## Computed density, formation energy and mean nearest-neighbour distance for crystals of space group Im-3m

For 15 crystals of space group Im-3m, the table gives the density, formation energy and mean nearest-neighbour distance. These are calculated values, obtained with r2SCAN in VASP. Unlike the other columns, the mean atomic mass is taken from the formula rather than calculated.

```
crystal     density (g/cm³)  formation energy (eV/atom)  mean atomic mass (u)  mean nearest-neighbour distance (Å)
TaNb3Rh12             12.14                      -0.592                   106                                2.736
Pt3Sn7                10.32                      -0.252                   142                                2.808
SrCa3Pb12              9.24                      -0.421                   168                                3.463
Sc4CuAu3               9.17                      -0.732                   104                                2.906
In7Pd3                 8.66                      -0.448                   112                                2.793
Ti3AlRu4               8.45                      -0.872                    72                                2.637
Ga7Pd3                 7.92                      -0.420                    81                                2.579
AgTe3                  7.14                      -0.003                   123                                3.056
Sc4Cu3Au               6.65                      -0.429                    71                                2.845
CsK3Au4                6.55                      -0.302                   130                                3.496
Al7Pd3                 5.09                      -0.559                    51                                2.554
TiNb3Al12              4.33                      -0.345                    41                                2.791
Y3Al4Ni                4.26                      -0.182                    54                                3.016
K4MgNi3F12             3.80                      -2.881                    29                                2.158
Y3AlF12                2.95                      -4.216                    33                                1.997
```

In this table, CsK3Au4 has the largest mean nearest-neighbour distance, at 3.496 Å, and Y3AlF12 the smallest, at 1.997 Å. On the whole, a larger mean nearest-neighbour distance goes with a higher mean atomic mass, but not in every case. Compare Y3Al4Ni and TaNb3Rh12. The mean nearest-neighbour distance is larger for Y3Al4Ni (3.016 Å against 2.736 Å), but the mean atomic mass of Y3Al4Ni is lower (54 u against 106 u), contrary to the trend. Along Al7Pd3 2.554 Å, Ga7Pd3 2.579 Å, In7Pd3 2.793 Å, where one element moves down its group and the rest stays the same, the mean nearest-neighbour distance goes up at every step. The mean nearest-neighbour distance of In7Pd3 (2.793 Å) is close to that of TiNb3Al12 (2.791 Å), yet their mean atomic mass differs clearly, at 112 u and 41 u.